Results for crystals with the rutile structure: volume per atom and lattice parameter c

We calculated the volume per atom and lattice parameter c of 8 crystals with the rutile structure with PET-MAD-S 1.6+D3(BJ), using UPET 0.3.1, and collect the values below. Mean atomic masses are taken from the formulas and do not depend on the calculations.

```
crystal  volume per atom (Å³)  mean atomic mass (u)  c (Å)
RuSn2                   23.32                112.83  3.221
MgBr2                   26.14                 61.37  3.930
SrF2                    19.32                 41.87  3.868
GeO2                     9.24                 34.88  2.866
MgCl2                   21.45                 31.74  3.696
CaF2                    15.77                 26.02  3.567
CS2                     26.59                 25.38  5.579
MgF2                    10.69                 20.77  3.030
```

- Crystals with a larger volume per atom mostly have a larger lattice parameter c as well.
- RuSn2 and SrF2 go against this tendency. RuSn2 has the larger volume per atom (23.32 Å³ against 19.32 Å³), yet its lattice parameter c, 3.221 Å, is smaller than that of SrF2, 3.868 Å.
- The volume per atom spans from 9.24 Å³ for GeO2 to 26.59 Å³ for CS2.
- With volumes per atom of 26.14 Å³ and 26.59 Å³, MgBr2 and CS2 are close in volume per atom. Their lattice parameters c differ clearly, at 3.930 Å and 5.579 Å.